**Lattice parameter a, density and band gap of crystals of space group P-42m that contain tin from calculation**

The following table gives the lattice parameter a, density and band gap for 6 crystals of space group P-42m that contain tin. These values come from SCAN calculations carried out in VASP 6.6.1. The column of mean atomic mass is determined by the formula, not by the calculations.

| crystal | a (Å) | density (g/cm³) | band gap (eV) | mean atomic mass (u) |
|---|---|---|---|---|
| HfSn3O8 | 5.017 | 8.22 | 2.4 | 55 |
| Si5GeSn2 | 5.719 | 3.97 | 0.4 | 56 |
| Si6GeSn | 5.598 | 3.40 | 0.3 | 45 |
| Si5Sn2Pb | 5.893 | 4.77 | 0.2 | 73 |
| GeSnPb6 | 6.691 | 7.89 | 0.0 | 179 |
| Si5Sn2C | 5.376 | 4.03 | 0.0 | 49 |

Of the crystals in the table, GeSnPb6 has the largest lattice parameter a (6.691 Å) and HfSn3O8 the smallest lattice parameter a (5.017 Å). The lattice parameter a mostly increases together with the mean atomic mass. The trend does not hold for HfSn3O8 and Si6GeSn. Although the mean atomic mass of HfSn3O8 is higher (55 u compared with 45 u), its lattice parameter a is smaller, at 5.017 Å against 5.598 Å. For the 3 crystals that contain germanium, the mean lattice parameter a is 6.003 Å. The remaining crystals average 5.429 Å.